# Table of maximum atomic spin moment, volume per atom and formation energy for crystals of three elements

For 12 crystals of three elements I ran PBE+U calculations in VASP to get the maximum atomic spin moment, volume per atom and formation energy. The values are in the table. Mean atomic masses follow from the formulas alone.

```
crystal              max. spin moment of an atom (μB)  volume per atom (Å³)  formation energy (eV/atom)  mean atomic mass (u)
GdV2Fe10 (Immm)                                  7.04                 12.98                       −0.06                 62.89
Gd3Ni7B2 (P6_3/mmc)                              6.94                 13.58                       −0.44                 75.35
GdPt2Rh2 (Fddd)                                  6.89                 19.29                       −0.27                150.65
Eu5AgSn3 (P6_3/mcm)                              6.77                 33.74                       −0.51                135.98
Eu3Mo2O9 (R-3c)                                  6.72                 13.64                       −2.67                 56.56
V2Fe2O7 (Fdd2)                                   3.72                 14.02                       −2.10                 29.60
CoAg2F5 (C2/c)                                   3.19                 14.23                       −1.75                 46.21
Co3As4O14 (P-1)                                  3.09                 12.67                       −1.51                 33.36
V4Cr2O13 (Fmmm)                                  2.49                 11.94                       −2.21                 27.14
TiVO4 (P2_1/c)                                   1.05                 11.13                       −2.94                 27.13
CoBiO4 (Imma)                                    0.00                 13.83                       −1.24                 55.32
Li2V4O11 (C2/m)                                  0.00                 11.79                       −2.34                 23.16
```

The maximum atomic spin moment hardly separates Eu5AgSn3 from Eu3Mo2O9 (6.77 μB against 6.72 μB), while the mean atomic mass does: 135.98 u against 56.56 u. I see a tendency for the mean atomic mass to be higher where the maximum atomic spin moment is larger. V2Fe2O7 and CoBiO4 do not fit the trend: maximum atomic spin moment 3.72 μB against 0.00 μB, yet mean atomic mass 29.60 u against 55.32 u, so the mean atomic mass of V2Fe2O7 is lower. Taking only the 3 crystals that contain gadolinium, I get a mean maximum atomic spin moment of 6.96 μB. The others give 3.00 μB.